The table lists the volume per atom and band gap of 14 crystals that contain bismuth. All values were calculated with optB88-vdW in CP2K.

<table>
<tr><th>crystal</th><th>structure</th><th>volume per atom (Å³)</th><th>band gap (eV)</th></tr>
<tr><td>Bi4Te5Se</td><td>R-3m</td><td>35.69</td><td>0.283</td></tr>
<tr><td>Bi4BrCl3O4</td><td>Amm2</td><td>20.23</td><td>2.393</td></tr>
<tr><td>AgBiNF</td><td>P3m1</td><td>19.52</td><td>1.016</td></tr>
<tr><td>Cs4Bi3Cl3</td><td>Cm</td><td>47.57</td><td>0.000</td></tr>
<tr><td>Bi2TeO2</td><td>R3m</td><td>22.61</td><td>0.468</td></tr>
<tr><td>Ge2BiSbSe5</td><td>R3m</td><td>27.84</td><td>0.163</td></tr>
<tr><td>YBi</td><td>rock salt</td><td>31.86</td><td>0.000</td></tr>
<tr><td>Ca6BiSbN2</td><td>Fm-3m</td><td>23.33</td><td>0.383</td></tr>
<tr><td>Bi3Sb</td><td>Cm</td><td>37.12</td><td>0.000</td></tr>
<tr><td>LiIn2BiS2</td><td>I-4m2</td><td>28.05</td><td>0.000</td></tr>
<tr><td>Ba3SrBiSb</td><td>Imm2</td><td>44.12</td><td>0.000</td></tr>
<tr><td>InTl2Bi3</td><td>P4/mmm</td><td>32.67</td><td>0.000</td></tr>
<tr><td>Cs2AgBiCl6</td><td>Fm-3m</td><td>32.05</td><td>1.718</td></tr>
<tr><td>Bi3SbTe3SeS2</td><td>Cm</td><td>31.91</td><td>0.171</td></tr>
</table>

The crystals that contain chlorine number 3. They have a mean band gap of 1.370 eV. For the rest it is 0.226 eV. In most pairs of crystals, the one with the larger band gap has the smaller volume per atom. Bi4Te5Se and LiIn2BiS2 break the tendency. With 0.283 eV, the band gap of Bi4Te5Se is larger than the 0.000 eV of LiIn2BiS2. Its volume per atom, 35.69 Å³, is larger than the 28.05 Å³ of LiIn2BiS2. Cs2AgBiCl6 and Ge2BiSbSe5 form another exception. Cs2AgBiCl6 has the larger band gap, 1.718 eV against 0.163 eV. Its volume per atom is nonetheless larger, 32.05 Å³ against 27.84 Å³.